### Lattice parameter a and density across crystals with the spinel structure

Calculations with LDA in Quantum ESPRESSO gave the lattice parameter a and density listed here. The table holds 11 crystals with the spinel structure. Mean atomic mass comes from the formula alone. No calculation is needed.

```
crystal	a (Å)	mean atomic mass (u)	density (g/cm³)
MnCo2O4	5.6447	33.8	6.185
V2AlO4	8.0428	27.6	4.925
V2GaO4	8.1273	33.7	5.830
MgGa2O4	8.2798	32.5	5.330
Mg2TiO4	8.2937	22.9	3.737
TiFe2O4	8.3073	31.9	5.180
MgRh2O4	8.4587	42.0	6.456
V2InO4	8.5690	40.1	5.926
Co2CuS4	9.2380	44.2	5.218
CuRh2Se4	10.1370	83.6	7.463
CuRh2Te4	10.8842	111.4	8.034
```

As a rule, a higher mean atomic mass comes with a larger lattice parameter a. The rule is not strict. The tendency does not hold for MnCo2O4 and Mg2TiO4. The mean atomic mass is 33.8 u for MnCo2O4 and 22.9 u for Mg2TiO4. The lattice parameter a is 5.6447 Å for MnCo2O4 and 8.2937 Å for Mg2TiO4, so smaller for MnCo2O4. V2GaO4 and TiFe2O4 are another exception. The mean atomic mass of V2GaO4 is higher, 33.7 u against 31.9 u. Yet its lattice parameter a is smaller: 8.1273 Å against 8.3073 Å. Compare MnCo2O4 and V2GaO4. The mean atomic mass is almost equal (33.8 u, 33.7 u). The lattice parameter a is not (5.6447 Å, 8.1273 Å).